Using HSEsol in VASP, we calculated the electron affinity, minimum direct gap and ionisation energy of 12 films that contain tellurium, and the results are collected in the table below. Each structure had first been relaxed with PBEsol, a separate method from that used for the calculations themselves.

| crystal | crystal structure | film | electron affinity (eV) | minimum direct gap (eV) | ionisation energy (eV) |
|---|---|---|---|---|---|
| BaTe(110) | rock salt | 9.8 Å | 2.37 | 2.4 | 4.551 |
| SnPbTeSe(11-20) | R3m | 8.8 Å | 3.76 | 1.2 | 4.904 |
| GeTe(11-20) | R3m | 10.4 Å | 4.20 | 0.9 | 4.963 |
| Pb2TeS(11-20) | R-3m | 8.7 Å | 3.53 | 1.7 | 5.125 |
| RbInTe2(101) | – | 8 Å, Rb at the surface | 3.08 | 2.2 | 5.163 |
| Pb2TeSe(010) | – | 8 Å, Se at the surface | 4.29 | 0.9 | 5.199 |
| Pb4TeSe3(100) | C2/m | 21.4 Å | 4.49 | 1.0 | 5.413 |
| ZnHg2Te2Se(100) | Imm2 | 6.6 Å | 4.08 | 1.5 | 5.549 |
| ZnCdHgTe3(11-20) | P3m1 | 6.7 Å | 3.65 | 2.0 | 5.643 |
| CdHgTeSe(11-20) | R3m | 6.7 Å | 3.93 | 1.8 | 5.738 |
| HgCdTe2(100) | Pmn2_1 | 6.9 Å | 3.70 | 2.1 | 5.815 |
| Zn2TeSe(11-20) | P3m1 | 8.3 Å | 3.27 | 2.8 | 6.104 |

On the whole, crystals with a larger electron affinity have a smaller minimum direct gap, though the rule is not strict. The comparison of HgCdTe2(100) with Pb2TeS(11-20) goes against the trend. With 3.70 eV to 3.53 eV, HgCdTe2(100) has the larger electron affinity, but with 2.1 eV to 1.7 eV, its minimum direct gap is the larger of the two. The electron affinity of SnPbTeSe(11-20) (3.76 eV) is close to that of HgCdTe2(100) (3.70 eV), but the minimum direct gap is not: 1.2 eV for SnPbTeSe(11-20), 2.1 eV for HgCdTe2(100).